We computed the density and volume per atom of 6 crystals that contain titanium with BLYP in the unnamed plane-wave code. The values are listed below. Unlike the other columns, the mean atomic mass does not come from the calculations but simply from the formula.

| crystal | structure | density (g/cm³) | mean atomic mass (u) | volume per atom (Å³) |
|---|---|---|---|---|
| TiPd | CsCl type | 7.7 | 77.14 | 16.7 |
| TiCo | CsCl type | 6.5 | 53.40 | 13.7 |
| TiNi | CsCl type | 6.3 | 53.28 | 14.1 |
| TiAl | CsCl type | 3.7 | 37.42 | 16.6 |
| TiC | rock salt | 4.7 | 29.94 | 10.5 |
| TiH | rock salt | 4.3 | 24.44 | 9.4 |

Of all entries, TiPd shows the largest volume per atom, at 16.7 Å³, while TiH shows the smallest volume per atom, at 9.4 Å³. Looking down the table, one sees that the volume per atom mostly follows the mean atomic mass: crystals with a higher mean atomic mass usually have a larger volume per atom. TiCo is an exception to this trend: its mean atomic mass is higher than that of TiAl (53.40 u against 37.42 u), yet its volume per atom is smaller (13.7 Å³ against 16.6 Å³).